## Band gap and mean nearest-neighbour distance for a set of crystals of space group P1 that contain selenium

For 9 crystals of space group P1 that contain selenium we tabulate the band gap and mean nearest-neighbour distance. These are computed results, obtained with PBE+D3(BJ) using GPAW.

| crystal | band gap (eV) | mean nearest-neighbour distance (Å) |
|---|---|---|
| Te7Se5 | 0.0 | 2.6424 |
| SnSeS | 0.7 | 2.6235 |
| ZrSn3Se3S5 | 0.4 | 2.5838 |
| TeSe5 | 0.3 | 2.4884 |
| Mo3Se2S4 | 0.7 | 2.4256 |
| Se8S | 0.6 | 2.3836 |
| Se5S4 | 1.0 | 2.2643 |
| Si2Se3S | 1.7 | 2.2252 |
| SeS | 1.1 | 2.2077 |

Of the crystals listed, Si2Se3S has the largest band gap (1.7 eV) and Te7Se5 the smallest (0.0 eV). The mean nearest-neighbour distance and the band gap tend to move in opposite directions: a larger mean nearest-neighbour distance mostly goes with a smaller band gap. Compare SnSeS with TeSe5. The mean nearest-neighbour distance is 2.6235 Å for SnSeS and 2.4884 Å for TeSe5, so SnSeS has the larger mean nearest-neighbour distance, but its band gap is larger: 0.7 eV against 0.3 eV.

Band gaps calculated with PBE+D3(BJ) are usually smaller than measured ones.